### Films with (101) faces compared by ionisation energy, electron affinity and minimum direct gap

Using VASP 6.6.1 and r2SCAN, I worked out the ionisation energy, electron affinity and minimum direct gap of 7 films with (101) faces. The results are gathered in the table. I used crystal structures that had already been relaxed with PBE.

\begin{tabular}{lrrrrr}
\hline
crystal & crystal structure & film & ionisation energy (eV) & electron affinity (eV) & minimum direct gap (eV) \\
\hline
HfO2(101) & P4\_2/nmc & 11.9 Å & 7.090 & 2.4 & 4.78 \\
Bi2SO2(101) & I4/mmm & 11.1 Å & 4.999 & 2.9 & 2.11 \\
Bi2SeO2(101) & I4/mmm & 3.7 Å & 5.348 & 3.4 & 2.22 \\
Bi2TeO2(101) & I4/mmm & 3.8 Å & 4.840 & 3.7 & 1.60 \\
BaRu2As2(101) & I4/mmm & 4.0 Å & 4.316 & 4.1 & 0.22 \\
TiO2(101) & rutile & 12.5 Å & 6.930 & 4.6 & 2.31 \\
PtS(101) & P4\_2/mmc & 18.3 Å & 5.662 & 5.1 & 0.61 \\
\hline
\end{tabular}

The minimum direct gap and the ionisation energy largely move in step: the larger the one, the higher the other, as a rule. Bi2SO2(101) and PtS(101) break the pattern. With 2.11 eV, Bi2SO2(101) has the larger minimum direct gap (against 0.61 eV for PtS(101)), while its ionisation energy of 4.999 eV is lower than the 5.662 eV of PtS(101). HfO2(101) has the highest ionisation energy here (7.090 eV), while BaRu2As2(101) sits at the other end with 4.316 eV.